This table covers 10 crystals of space group P4/nmm. For each crystal it gives Poisson's ratio and elastic constant C11. The values come from PBE calculations run in VASP.

| crystal | Poisson's ratio | C11 (GPa) |
|---|---|---|
| ZrSiS | 0.223 | 250.4 |
| LaZnPO | 0.269 | 166.9 |
| ZrSnTe | 0.236 | 138.1 |
| LiBeAs | 0.241 | 152.1 |
| NaMgSb | 0.260 | 62.1 |
| ZrIrP2 | 0.370 | 204.3 |
| ZrCoP2 | 0.275 | 275.6 |
| BaZnNF | 0.349 | 104.0 |
| LiScCoH5 | 0.199 | 108.1 |
| LiBeP | 0.222 | 174.6 |

The elastic constant C11 does not follow the Poisson's ratio in any clear way here. Consider the 3 crystals that contain lithium. Their Poisson's ratio averages 0.221. The remaining crystals average 0.283.